The following data cover 10 boron-doped crystals. For each, the table gives the change in volume per atom and substitution energy, calculated with PBEsol in VASP 6.6.1.

```
crystal     crystal structure                     defect  change in volume (%)  substitution energy (eV)
HfNb2CN2                P-3m1  B-doped, cell of 24 atoms                  0.78                     0.109
TiSiO4                   P321  B-doped, cell of 36 atoms                 -5.39                     4.218
MgNi3C                  Pm-3m  B-doped, cell of 40 atoms                  0.56                    -0.443
ZrTa2C3                 P-3m1  B-doped, cell of 36 atoms                  0.51                     0.545
ZnCu2GeSe4                I-4  B-doped, cell of 32 atoms                 -1.98                     2.277
Hf2HC                    R-3m  B-doped, cell of 28 atoms                  1.06                     0.968
Mg2GeO4                spinel  B-doped, cell of 56 atoms                 -1.83                     2.298
LaCO                     C2/m  B-doped, cell of 24 atoms                  0.29                     2.377
ZnAlGaS4                  I-4  B-doped, cell of 35 atoms                 -3.18                     3.249
Si5C                     P2/m  B-doped, cell of 24 atoms                  1.13                    -1.113
```

The substitution energy ranges from -1.113 eV for B-doped Si5C to 4.218 eV for B-doped TiSiO4. Broadly, the substitution energy moves against the change in volume per atom: a larger change in volume per atom mostly goes with a lower substitution energy. One exception is B-doped Hf2HC. Its change in volume per atom is larger than that of B-doped MgNi3C (1.06 % against 0.56 %), yet its substitution energy is higher (0.968 eV against -0.443 eV).